Band gaps for crystals of space group Pnnm

Here are band gaps for 8 crystals of space group Pnnm. The calculations used LAK and were carried out in VASP 6.6.1. Before these calculations, all structures had been relaxed with PBE. The mean atomic mass is not a result of the calculations. It follows from the formula.

| crystal | mean atomic mass (u) | band gap (eV) |
|---|---|---|
| FeAs2 | 68.56 | 0.724 |
| NiAs2 | 69.51 | 0.000 |
| CoAs2 | 69.59 | 0.000 |
| RuAs2 | 83.64 | 0.701 |
| MoSb2 | 113.16 | 0.000 |
| OsAs2 | 113.36 | 0.950 |
| PtGe2 | 113.45 | 0.000 |
| RuSb2 | 114.86 | 0.286 |

Sorting by band gap gives no clear order in mean atomic mass. The 5 crystals that contain arsenic have a mean band gap of 0.475 eV. The others have a mean of 0.095 eV.